# Minimum direct gap, shear modulus and effective hole mass for a set of crystals that contain copper

The table lists the minimum direct gap, shear modulus and effective hole mass of 7 crystals that contain copper, calculated with PBE in VASP 6.6.1.

```
crystal      structure  minimum direct gap (eV)  shear modulus (GPa)  hole mass (mₑ)
GaCuPCl            R3m                    1.323                   28            0.36
AlCuAsBr    I2_12_12_1                    1.193                   13            0.73
AlInCu2O4         P2/m                    1.032                   53            1.22
CuAgHgI4          P222                    0.611                    7            0.54
CuCl          wurtzite                    0.564                   11            0.91
CuCl       zinc blende                    0.530                   11            0.81
CuAgBr2           P3m1                    0.394                    7            0.53
```

The shear modulus and the minimum direct gap generally rise together across the table. The tendency does not hold for CuCl (zinc blende) and CuAgHgI4. The shear modulus of CuCl (zinc blende) is higher, 11 GPa against 7 GPa, but its minimum direct gap, 0.530 eV, is smaller than that of CuAgHgI4, 0.611 eV.